For 9 ruthenium-doped crystals, the gap between filled and empty levels and change in volume per atom were calculated with r2SCAN using the unnamed plane-wave code, and the results are given below.

```
crystal,crystal structure,defect,gap between filled and empty levels (eV),change in volume (%)
FePS,P2_1/c,"Ru-doped, cell of 36 atoms",0.64,1.4
ZrO2,P4_2/nmc,"Ru-doped, cell of 48 atoms",0.81,0.7
Cu2ZnSnS4,I-42m,"Ru-doped, cell of 40 atoms",0.00,0.1
ZnS,P6_3mc,"Ru-doped, cell of 48 atoms",0.00,0.1
LaNbO4,I4_1/a,"Ru-doped, cell of 48 atoms",0.41,0.0
ZnTe,zinc blende,"Ru-doped, cell of 32 atoms",0.00,-0.3
KNbO3,Amm2,"Ru-doped, cell of 40 atoms",1.31,-1.4
PbSe,rock salt,"Ru-doped, cell of 54 atoms",0.23,-1.7
InSb,zinc blende,"Ru-doped, cell of 32 atoms",0.00,-2.0
```

No clear connection between the change in volume per atom and the gap between filled and empty levels can be seen in this table. The change in volume per atom ranges from −2.0 % for Ru-doped InSb to 1.4 % for Ru-doped FePS.